This entry lists 8 films with (010) faces that contain oxygen together with their ionisation energy, electron affinity and minimum direct gap, which I obtained from PBEsol calculations in GPAW. The crystal structures were relaxed beforehand with PBE, not with the method used here.

```
crystal	crystal structure	film	ionisation energy (eV)	electron affinity (eV)	minimum direct gap (eV)
SiO2(010)	Pna2_1	14.3 Å	8.099	4.3	3.81
RbAlO2(010)	Pna2_1	11.9 Å	4.431	1.8	2.61
NaNO2(010)	Imm2	13.7 Å	6.247	4.3	1.97
Zr2SnO6(010)	–	8 Å, Sn at the surface	5.890	4.3	1.69
GeSnO4(010)	P2_1/c	9.4 Å	7.992	6.5	1.47
SnSiO4(010)	Cmmm	13.0 Å	7.330	5.9	1.44
TiGeO4(010)	Cmmm	13.0 Å	7.809	6.6	1.21
Au2O3(010)	Fdd2	9.7 Å	6.176	6.0	0.21
```

Of all entries, SiO2(010) comes out with the largest minimum direct gap (3.81 eV), while Au2O3(010) has the smallest (0.21 eV). As a rule, a larger minimum direct gap goes with a smaller electron affinity in this table. SiO2(010) does not fit this: its minimum direct gap is larger than that of RbAlO2(010) (3.81 eV against 2.61 eV), yet its electron affinity is larger (4.3 eV against 1.8 eV).